**Minimum optical phonon frequency, phonon-limited resistivity at 300 K and product of resistivity and mean free path computed for crystals that contain tantalum**

The table lists the minimum optical phonon frequency, phonon-limited resistivity at 300 K and product of resistivity and mean free path of 9 crystals that contain tantalum, calculated with PBEsol in the unnamed code.

| crystal | min. optical phonon at Γ (cm⁻¹) | resistivity from phonons at 300 K (μΩ cm) | resistivity × mean free path (×10⁻¹⁶ Ω m²) |
|---|---|---|---|
| TiTa2Mo3 (P4/mmm) | 63.2 | 11.68 | 5.6 |
| TaNbMoC2 (R3m) | 111.9 | 23.47 | 8.7 |
| TiTaAl2 (Pmmm) | 91.9 | 18.14 | 10.0 |
| TiTa3N2 (P3m1) | 72.5 | 19.30 | 10.8 |
| ZrTaAl2 (P4/mmm) | 103.1 | 17.38 | 11.1 |
| TaNbRuW (F-43m) | 148.6 | 22.88 | 16.8 |
| Ta3In (P4/mmm) | 110.4 | 26.51 | 17.2 |
| Ta2NbCN2 (Amm2) | 169.8 | 21.91 | 19.2 |
| Ta2MoCN2 (Amm2) | 181.6 | 14.88 | 21.8 |

The minimum optical phonon frequency and the product of resistivity and mean free path tend to rise together: a higher minimum optical phonon frequency usually comes with a larger product of resistivity and mean free path. The tendency does not hold for TaNbMoC2 and TiTa3N2. Although TaNbMoC2 has a higher minimum optical phonon frequency (111.9 cm⁻¹ against 72.5 cm⁻¹), its product of resistivity and mean free path of 8.7 ×10⁻¹⁶ Ω m² is smaller than the 10.8 ×10⁻¹⁶ Ω m² of TiTa3N2. TaNbMoC2 and Ta3In have nearly the same minimum optical phonon frequency, 111.9 cm⁻¹ and 110.4 cm⁻¹, but clearly different products of resistivity and mean free path: 8.7 ×10⁻¹⁶ Ω m² and 17.2 ×10⁻¹⁶ Ω m². The minimum optical phonon frequency ranges from 63.2 cm⁻¹ for TiTa2Mo3 to 181.6 cm⁻¹ for Ta2MoCN2. Averaged over the 3 crystals that contain titanium, the minimum optical phonon frequency is 75.9 cm⁻¹. For the rest it is 137.6 cm⁻¹.